### Crystals of space group Cmmm: volume per atom and net spin moment per atom

Take 9 crystals of space group Cmmm. Their volume per atom and net spin moment per atom, as listed below, were obtained from PBEsol calculations in GPAW.

| crystal | volume per atom (Å³) | net moment per atom (μB) |
|---|---|---|
| FeSnH2 | 10.04 | 0.517 |
| Fe3Ni | 11.03 | 1.916 |
| Fe2GeO | 11.56 | 1.239 |
| MnAl4Co2Ni | 11.69 | 0.093 |
| MnAl4NiRh2 | 12.66 | 0.122 |
| FeW | 13.41 | 0.000 |
| FeAgF4 | 14.09 | 0.000 |
| CrPt5 | 14.62 | 0.410 |
| VWSe4 | 20.31 | 0.060 |

- VWSe4 has the largest volume per atom here, 20.31 Å³. FeSnH2 has the smallest, 10.04 Å³.
- Put the volume per atom next to the net spin moment per atom. Where the volume per atom is larger, the net spin moment per atom is mostly smaller.
- Compare CrPt5 with MnAl4Co2Ni. The volume per atom is 14.62 Å³ for CrPt5 and 11.69 Å³ for MnAl4Co2Ni. The net spin moment per atom is 0.410 μB for CrPt5 and 0.093 μB for MnAl4Co2Ni. So here the trend breaks, since the net spin moment per atom of CrPt5 is larger.
- Group the crystals. The 5 that contain iron have a mean volume per atom of 12.03 Å³. The remaining ones have a mean of 14.82 Å³.
- Compare Fe2GeO and MnAl4Co2Ni. Their volume per atom is nearly the same, 11.56 Å³ and 11.69 Å³. Their net spin moment per atom is clearly different, 1.239 μB and 0.093 μB.